Calculated mean nearest-neighbour distance and band gap of crystals that contain cadmium

Here we collect the mean nearest-neighbour distance and band gap of 15 crystals that contain cadmium. The values come from calculations with LDA, run in Quantum ESPRESSO.

| crystal | mean nearest-neighbour distance (Å) | band gap (eV) |
|---|---|---|
| CdCoF4 (P4/mmm) | 2.1622 | 0.72 |
| CdTiO3 (R-3) | 1.9325 | 3.03 |
| CdPbTe2 (R3m) | 2.8504 | 0.67 |
| ZnCdO2 (R3m) | 1.9902 | 0.00 |
| MnCd4S5 (R3m) | 2.4494 | 0.00 |
| CdCuO2 (P3m1) | 1.9757 | 0.00 |
| YCd (CsCl type) | 3.1507 | 0.00 |
| Cd2HgH6 (Immm) | 1.9613 | 0.00 |
| CdSiAs2 (P3m1) | 2.3925 | 0.00 |
| CdS2 (Pa-3) | 2.2656 | 0.99 |
| MgCd (Pmma) | 2.9705 | 0.00 |
| BaCdPF (P4/nmm) | 2.6285 | 0.94 |
| Al2CdS4 (I-4) | 2.2828 | 2.86 |
| Zn3CdS4 (P-4m2) | 2.3219 | 1.65 |
| CdSiN2 (R3m) | 1.8158 | 0.00 |

Of all crystals here, YCd has the largest mean nearest-neighbour distance, with 3.1507 Å. At the other end is CdSiN2, with 1.8158 Å. There is no clear trend between the band gap and the mean nearest-neighbour distance among these crystals.

Measured band gaps are usually larger than those from LDA.